## Maximum gap near the Fermi level, defect formation energy and outward shift of the neighbours for a set of point defects in crystals that contain cadmium

This entry records calculated maximum gap near the Fermi level, defect formation energy and outward shift of the neighbours for 8 point defects in crystals that contain cadmium. All values were obtained with WC as implemented in SIESTA.

| crystal | crystal structure | defect | max. gap near the Fermi level (eV) | defect formation energy (eV) | mean outward shift of neighbours (Å) |
|---|---|---|---|---|---|
| CdCl2 | – | Cd vacancy, sheet, cell of 35 atoms | 4.16 | 5.84 | 0.06 |
| CdF2 | fluorite | Cd vacancy, cell of 23 atoms | 3.43 | 8.52 | 0.18 |
| MgCd2S3 | P3m1 | S vacancy (next to 4 Cd), cell of 23 atoms | 1.46 | 3.20 | -0.40 |
| Mg2ZnCdTe4 | Cm | Te vacancy (next to 1 Cd, 2 Mg and 1 Zn), cell of 31 atoms | 1.46 | 3.05 | -0.22 |
| MgCdTe2 | P3m1 | Cd-on-Mg antisite, cell of 36 atoms | 1.33 | 1.05 | 0.02 |
| CdTe | zinc blende | Te vacancy, cell of 31 atoms | 1.06 | 2.18 | -0.65 |
| Mg3Zn2CdO6 | P3m1 | Cd-on-Zn antisite (site 1 of 2), cell of 36 atoms | 0.90 | 1.06 | 0.18 |
| CdHgS2 | P3m1 | S vacancy (site 5 of 6), cell of 35 atoms | 0.64 | 2.35 | -0.45 |

The largest maximum gap near the Fermi level in the table belongs to the Cd vacancy in CdCl2, at 4.16 eV. The smallest belongs to the S vacancy in CdHgS2, at 0.64 eV. Crystals with a larger maximum gap near the Fermi level tend to have a higher defect formation energy as well. The Cd-on-Mg antisite in MgCdTe2 and the S vacancy in CdHgS2 run against this tendency. The Cd-on-Mg antisite in MgCdTe2 has the larger maximum gap near the Fermi level of the two (1.33 eV against 0.64 eV), yet its defect formation energy is lower (1.05 eV against 2.35 eV).